Table of net spin moment per atom and elastic constant C12 for crystals of three elements

For 9 crystals of three elements, the table gives the net spin moment per atom and elastic constant C12 as calculated with rVV10 in the unnamed code.

| crystal | net moment per atom (μB) | C12 (GPa) |
|---|---|---|
| FeH2O2 (P-3m1) | 0.80 | 37 |
| ReTeSe (P-3m1) | 0.23 | 49 |
| VSbS4 (P-6m2) | 0.15 | 35 |
| CdCoSe2 (P-4m2) | 0.73 | 21 |
| NiH2O2 (P-3m1) | 0.40 | 69 |
| CrCo2S4 (P-42m) | 0.26 | 16 |
| Au2ReCl6 (R-3) | 0.33 | 31 |
| Li2ReCl6 (R-3) | 0.33 | 16 |
| Na2ReCl6 (R-3) | 0.33 | 16 |

We find no clear link between elastic constant C12 and net spin moment per atom in these data. The table places FeH2O2 at one end of the net spin moment per atom range, with 0.80 μB, and VSbS4 at the other, with 0.15 μB.